**Table of density of states near the Fermi level and substitution energy for point defects in crystals that contain nickel**

This table holds calculated density of states near the Fermi level and substitution energy for 10 point defects in crystals that contain nickel. The calculations used PBEsol and were run in the unnamed code.

```
crystal,crystal structure,defect,DOS within 0.4 eV of the Fermi level (states/eV per atom),substitution energy (eV)
FeNi3,I4/mmm,"Pt-doped, cell of 32 atoms",0.98,-0.19
Ni9Sn2Sb,P4/mmm,"Pt-doped, cell of 48 atoms",0.60,-0.10
Zn2Ni2SbAs,P4mm,"P-doped, cell of 24 atoms",0.40,-0.07
Ni3Cu3Sn2,Pmm2,"Zn-doped, cell of 32 atoms",0.53,0.07
Ni,fcc,"Re-doped, cell of 27 atoms",1.49,0.07
NiSi,P2_13,"Pt-doped, cell of 32 atoms",0.37,0.43
TiNiSi,Pnma,"Ge-doped, cell of 24 atoms",0.53,0.50
MnFeNi5Pt,Immm,"Cu-doped, cell of 32 atoms",0.85,0.61
TiCo2NiSi5,Imm2,"Zr-doped, cell of 36 atoms",0.39,0.64
Fe2CoNi2,I4/mmm,"Ag-doped, cell of 25 atoms",1.12,1.07
```

Across the table, the density of states near the Fermi level and the substitution energy vary without a clear pattern between them.

The defects carry no charge, and each energy is for exchange of atoms with the pure elements.